## Calculated density, mean nearest-neighbour distance and formation energy of crystals of space group I4/mmm that contain lead

Table contents: density, mean nearest-neighbour distance and formation energy of 10 crystals of space group I4/mmm that contain lead, from PBE calculations performed with GPAW 26.7.0. The mean atomic mass is not a calculated quantity. It follows directly from the chemical formula.

```
crystal         density (g/cm³)  mean nearest-neighbour distance (Å)  formation energy (eV/atom)  mean atomic mass (u)
Y2InPb5                    9.69                                3.411                       −0.33                   166
LuPb2                     11.38                                3.309                       −0.14                   196
Cs4CaSn2PbBr12             4.00                                3.170                       −1.53                    99
SnPb3Te2Se2                7.46                                3.150                       −0.41                   144
AlPb2                      8.90                                3.146                        0.16                   147
Sn3PbTe2Se2                6.56                                3.109                       −0.34                   122
Pb3Te2S                    7.72                                3.087                       −0.40                   151
Al2Pb                      6.41                                2.969                        0.22                    87
Ba2PbO4                    7.07                                2.297                       −1.97                    78
Cd2PbO4                    7.72                                2.093                       −0.60                    71
```

Among the listed crystals, mean nearest-neighbour distance is largest for Y2InPb5 (3.411 Å) and smallest for Cd2PbO4 (2.093 Å). The data show a general trend of mean nearest-neighbour distance rising with mean atomic mass. Compared with Cs4CaSn2PbBr12, Pb3Te2S has a higher mean atomic mass (151 u against 99 u), while its mean nearest-neighbour distance is smaller (3.087 Å against 3.170 Å).

Volumes from PBE are usually slightly overestimated, so the densities are slightly underestimated.